### The elastic constant C44, elastic constant C11 and shear modulus of crystals of space group I-4m2

For 9 crystals of space group I-4m2, the elastic constant C44, elastic constant C11 and shear modulus were calculated with PBE using GPAW, and the results are collected in the following table.

| crystal | C44 (GPa) | C11 (GPa) | shear modulus (GPa) |
|---|---|---|---|
| Al3Sb2P | 41.23 | 109.87 | 33.2 |
| Cd2HgTe3 | 18.38 | 56.95 | 13.3 |
| ZnCd2Se3 | 25.11 | 78.10 | 18.3 |
| SiGe | 65.32 | 155.65 | 54.6 |
| AlIn2As3 | 38.07 | 100.98 | 29.6 |
| AlIn2Sb3 | 28.02 | 72.97 | 21.9 |
| Mg3Se2S | 25.03 | 77.53 | 17.2 |
| Zn2CdSe2S | 30.77 | 93.43 | 23.2 |
| AlGa2As3 | 50.23 | 124.40 | 39.8 |

In general, the elastic constant C11 is higher where the elastic constant C44 is higher, with some exceptions. The comparison of AlIn2Sb3 with ZnCd2Se3 runs against this pattern. Although AlIn2Sb3 has a higher elastic constant C44 (28.02 GPa versus 25.11 GPa), its elastic constant C11 of 72.97 GPa is lower than that of ZnCd2Se3 (78.10 GPa).